**Mean nearest-neighbour distance, density of states near the Fermi level and density for a set of crystals of space group C2/m**

We calculated the mean nearest-neighbour distance, density of states near the Fermi level and density of 12 crystals of space group C2/m with rev-vdW-DF2. The calculations used VASP. The table gives the results. The mean atomic mass comes from the chemical formula, not from the calculations.

<table>
<tr><th>crystal</th><th>mean atomic mass (u)</th><th>mean nearest-neighbour distance (Å)</th><th>DOS within 0.2 eV of the Fermi level (states/eV per atom)</th><th>density (g/cm³)</th></tr>
<tr><td>TaPt2Se6</td><td>116</td><td>2.55</td><td>0.5</td><td>8.8</td></tr>
<tr><td>Sb2AsTe2</td><td>115</td><td>2.77</td><td>0.3</td><td>6.4</td></tr>
<tr><td>PtSbSe3</td><td>111</td><td>2.65</td><td>0.4</td><td>8.0</td></tr>
<tr><td>Pt3Se4S2</td><td>107</td><td>2.46</td><td>0.2</td><td>8.9</td></tr>
<tr><td>FePTe3</td><td>94</td><td>2.48</td><td>0.5</td><td>6.4</td></tr>
<tr><td>PtReS4</td><td>85</td><td>2.40</td><td>0.5</td><td>7.8</td></tr>
<tr><td>Sb2AsS2</td><td>77</td><td>2.50</td><td>0.0</td><td>5.2</td></tr>
<tr><td>Ba2Ge2Se3S3</td><td>75</td><td>2.76</td><td>0.2</td><td>5.1</td></tr>
<tr><td>HfMoS4</td><td>67</td><td>2.46</td><td>0.6</td><td>5.7</td></tr>
<tr><td>PdAs2S6</td><td>50</td><td>2.29</td><td>0.3</td><td>4.2</td></tr>
<tr><td>TiMo2S6</td><td>48</td><td>2.40</td><td>0.3</td><td>4.4</td></tr>
<tr><td>BSbN2</td><td>40</td><td>1.72</td><td>0.1</td><td>5.5</td></tr>
</table>

The mean atomic mass largely follows the mean nearest-neighbour distance. Crystals with a larger mean nearest-neighbour distance mostly show a higher mean atomic mass. An exception is Ba2Ge2Se3S3. Its mean nearest-neighbour distance of 2.76 Å is larger than the 2.46 Å of Pt3Se4S2. Its mean atomic mass of 75 u is lower than the 107 u of Pt3Se4S2. Sb2AsTe2 has the largest mean nearest-neighbour distance, 2.77 Å. BSbN2 has the smallest mean nearest-neighbour distance, 1.72 Å. Compare Sb2AsTe2 and Ba2Ge2Se3S3. Their mean nearest-neighbour distances, 2.77 Å and 2.76 Å, are almost equal. Their mean atomic masses, 115 u and 75 u, are clearly different.